Crystals that contain bismuth: band gaps

I calculated the band gaps for 12 crystals that contain bismuth with PBE, using Quantum ESPRESSO, and list the results below. Before these calculations, I relaxed all structures with PBEsol. The mean atomic mass column comes from the formula alone, not from the calculations.

| crystal | structure | mean atomic mass (u) | band gap (eV) |
|---|---|---|---|
| ScBiO3 | R3c | 60.39 | 3.2 |
| ZnSnBi2O6 | R3 | 69.80 | 3.1 |
| InBiC3N6 | R3c | 40.35 | 2.7 |
| LaAl2BiO6 | Fm-3m | 49.78 | 2.3 |
| GaBiO3 | Imma | 65.34 | 1.3 |
| AgBiO2 | P6_3/mmc | 87.21 | 0.7 |
| Y2Ni2BiSb | R3m | 104.32 | 0.3 |
| ScFeBi2O6 | C2/m | 61.48 | 0.0 |
| InAu2Bi | P-6m2 | 179.44 | 0.0 |
| NaBi | P4/mmm | 115.98 | 0.0 |
| Zr2GaBiTe2 | P-4m2 | 119.39 | 0.0 |
| Bi4SbIO4 | C2/m | 114.86 | 0.0 |

Where the mean atomic mass is higher, the band gap tends to be smaller. AgBiO2 and ScFeBi2O6 go against this: AgBiO2 has the higher mean atomic mass of the two (87.21 u against 61.48 u), yet its band gap is larger (0.7 eV against 0.0 eV). I see the same kind of exception when comparing ScBiO3 with InBiC3N6. The mean atomic mass of ScBiO3 is higher, 60.39 u against 40.35 u, yet the band gap of ScBiO3 is larger, 3.2 eV against 2.7 eV for InBiC3N6. Although the mean atomic mass of ScBiO3 (60.39 u) is close to that of ScFeBi2O6 (61.48 u), their values of band gap, 3.2 eV and 0.0 eV, are well separated.

Some of these crystals exist only on paper, and calculations of this kind do not show which of them can be made.